Below are minimum direct gaps of 10 crystals of space group P-3m1. None of the values is measured. They were computed in VASP with r2SCAN+rVV10. These calculations start from structures relaxed with PBE. The mean atomic mass column needs no calculation. The formula alone fixes it.

| crystal | mean atomic mass (u) | minimum direct gap (eV) |
|---|---|---|
| YbMg2Bi2 | 127.9 | 0.9 |
| HfTi2Pb3O9 | 69.3 | 2.7 |
| CaNb2Pb3O9 | 66.1 | 3.2 |
| La2O3 | 65.2 | 4.3 |
| CaZn2As2 | 64.1 | 0.8 |
| YIn2N3 | 60.1 | 1.2 |
| GaInCu2O4 | 47.0 | 1.2 |
| YGa2N3 | 45.1 | 1.8 |
| YSc2N3 | 36.8 | 1.1 |
| YAl2N3 | 30.8 | 1.9 |

There is no clear pattern between the mean atomic mass and the minimum direct gap in this data.